# Calculated maximum atomic orbital moment and maximum atomic spin moment for crystals that contain barium

We calculated the maximum atomic orbital moment and maximum atomic spin moment of 7 crystals that contain barium with PBEsol+SOC, using VASP. The table collects the results. Structure relaxation was done separately, with HSE06. Unlike the other columns, the mean atomic mass is taken from the formula alone. Some of these crystals exist only on paper, and calculations like these do not tell whether all of them can be made.

```
crystal     structure  max. orbital moment of an atom (μB)  mean atomic mass (u)  max. spin moment of an atom (μB)
Ba2LuRuO6       Fm-3m                                 0.04                  64.7                              1.82
Ba2LaRuO6         P-1                                 0.03                  61.1                              1.93
Ba2LaRuO6         R-3                                 0.03                  61.1                              1.93
Ba2RuBiO6       Fm-3m                                 0.03                  68.1                              1.93
BaReF6           R-3m                                 0.12                  54.7                              2.36
Ba2Al3FeO8         P3                                 0.01                  38.5                              3.84
Ba2GaFe3O8         P3                                 0.02                  45.7                              3.91
```

The maximum atomic spin moment ranges from 1.82 μB for Ba2LuRuO6 up to 3.91 μB for Ba2GaFe3O8. Crystals with a larger maximum atomic spin moment mostly have a lower mean atomic mass. Compare Ba2RuBiO6 and Ba2LuRuO6. The maximum atomic spin moment of Ba2RuBiO6 is larger, 1.93 μB against 1.82 μB, but its mean atomic mass is higher: 68.1 u against 64.7 u. Averaged over the 4 crystals that contain ruthenium, the maximum atomic spin moment is 1.90 μB. Over the remaining ones it is 3.37 μB.